# Computed maximum gap near the Fermi level and maximum atomic spin moment for a set of point defects in crystals that contain germanium

Listed below are the maximum gap near the Fermi level and maximum atomic spin moment of 9 point defects in crystals that contain germanium, as calculated using LDA and the GPAW 26.7.0 code. Prior to these calculations, the geometries were relaxed with PBEsol.

| crystal | crystal structure | defect | max. gap near the Fermi level (eV) | max. spin moment of an atom (μB) |
|---|---|---|---|---|
| GeSeS | – | Se vacancy, sheet, cell of 35 atoms | 0.232 | 0.000 |
| SiGeN2O | Cm | N vacancy (next to 2 Ge and 1 Si), cell of 29 atoms | 1.297 | 0.119 |
| Ti3GeO8 | C222 | 12.5% N | 1.430 | 0.231 |
| SiGeO4 | Pmn2_1 | 12.5% N | 1.628 | 0.298 |
| LiTaGeO5 | C2/c | Ta vacancy, cell of 31 atoms | 2.611 | 0.540 |
| Si3Ge3N8 | R3 | Ga-doped, cell of 28 atoms | 2.636 | 0.048 |
| Si5GeN8 | Pm | 12.5% C | 2.760 | 0.215 |
| Si3GeO8 | P-4 | N-doped, cell of 24 atoms | 3.788 | 0.291 |
| Si2GeO6 | C2 | Ga-doped, cell of 36 atoms | 4.449 | 0.092 |

A comparison of the maximum atomic spin moment with the maximum gap near the Fermi level reveals no clear trend for the crystals listed. Of all entries, Ga-doped Si2GeO6 shows the largest maximum gap near the Fermi level, 4.449 eV, and the Se vacancy in GeSeS the smallest, 0.232 eV. The 6 crystals that contain silicon have a mean maximum gap near the Fermi level of 2.760 eV, compared with 1.424 eV for the remainder.